**Calculated refractive index at 589 nm and mean nearest-neighbour distance of crystals that contain germanium**

Calculated values of refractive index at 589 nm and mean nearest-neighbour distance are reported here for 13 crystals that contain germanium. All calculations used PBEsol as implemented in VASP 6.6.1.

```json
[
  {"crystal": "CdCu2GeSe4 (I-42m)", "refractive index at 589 nm": 2.977, "mean nearest-neighbour distance (Å)": 2.42},
  {"crystal": "Zn2Cu4GeSnSe8 (Amm2)", "refractive index at 589 nm": 3.135, "mean nearest-neighbour distance (Å)": 2.40},
  {"crystal": "Cu2HgGeTe2S2 (Fmm2)", "refractive index at 589 nm": 3.232, "mean nearest-neighbour distance (Å)": 2.40},
  {"crystal": "CdGeP2 (P-4m2)", "refractive index at 589 nm": 3.500, "mean nearest-neighbour distance (Å)": 2.40},
  {"crystal": "Zn2Cu4SiGeSe8 (Amm2)", "refractive index at 589 nm": 3.154, "mean nearest-neighbour distance (Å)": 2.37},
  {"crystal": "BeGeP2 (I-42d)", "refractive index at 589 nm": 4.041, "mean nearest-neighbour distance (Å)": 2.20},
  {"crystal": "Fe4Co2SiGe (P-4m2)", "refractive index at 589 nm": 3.148, "mean nearest-neighbour distance (Å)": 2.41},
  {"crystal": "Fe2CoGe (F-43m)", "refractive index at 589 nm": 2.868, "mean nearest-neighbour distance (Å)": 2.44},
  {"crystal": "Fe4Co2SiGe (Pmn2_1)", "refractive index at 589 nm": 3.114, "mean nearest-neighbour distance (Å)": 2.39},
  {"crystal": "GeSnP2 (I-42d)", "refractive index at 589 nm": 3.558, "mean nearest-neighbour distance (Å)": 2.45},
  {"crystal": "Sr2SiGeO6 (P4/mmm)", "refractive index at 589 nm": 2.229, "mean nearest-neighbour distance (Å)": 1.99},
  {"crystal": "TiCoGe (P-62m)", "refractive index at 589 nm": 3.547, "mean nearest-neighbour distance (Å)": 2.44},
  {"crystal": "ZrGe2SnO6 (P4/mmm)", "refractive index at 589 nm": 3.349, "mean nearest-neighbour distance (Å)": 2.18}
]
```

BeGeP2 has the highest refractive index at 589 nm, at 4.041. Sr2SiGeO6 has the lowest, at 2.229. Within this set, refractive index at 589 nm does not follow mean nearest-neighbour distance in any clear way. Mean refractive index at 589 nm: 3.700 for the 3 crystals that contain phosphorus, 3.075 for the remaining ones.